# Crystals that contain bismuth: band gap, elastic constant C12 and Young's modulus

This table lists band gap, elastic constant C12 and Young's modulus for 12 crystals that contain bismuth. All values were calculated with PBE+D3(BJ) in VASP. The band gaps here come from PBE+D3(BJ). They are usually smaller than measured gaps.

```
crystal            band gap (eV)  C12 (GPa)  Young's modulus (GPa)
BiSbBr6 (R3)                 2.4         10                  14.86
Bi2Te2O (P4/nmm)             0.5         53                  46.72
Bi2IBrO2 (P4mm)              1.6         49                  58.44
BiSbI6 (R3)                  2.1          8                  17.50
BiIO (P4/nmm)                1.6         43                  55.01
LiBiSO (P4/nmm)              1.6         63                 103.74
InBi (P4/nmm)                0.0         37                  56.12
Bi2Se2O (P4/nmm)             0.8         67                  65.03
BiSe (P-3m1)                 0.0         29                  56.38
Bi2Sb2Te3S3 (R3m)            0.4         24                  59.74
BiClO (P4/nmm)               2.7         69                  80.24
Bi4Te3Se3 (R-3m)             0.2         22                  58.35
```

- The elastic constant C12 ranges from 8 GPa for BiSbI6 to 69 GPa for BiClO.
- Crystals with a higher Young's modulus mostly have a higher elastic constant C12 as well.
- Compare Bi2Sb2Te3S3 with Bi2Te2O. The Young's modulus of Bi2Sb2Te3S3, 59.74 GPa, is higher than the 46.72 GPa of Bi2Te2O. The elastic constant C12 of Bi2Sb2Te3S3, 24 GPa, is lower than the 53 GPa of Bi2Te2O. This goes against the tendency.
- For the 6 crystals that contain oxygen, the elastic constant C12 averages 57 GPa. For all others it averages 22 GPa.
- Bi2IBrO2 and Bi4Te3Se3 are close in Young's modulus (58.44 GPa and 58.35 GPa). They are far apart in elastic constant C12 (49 GPa and 22 GPa).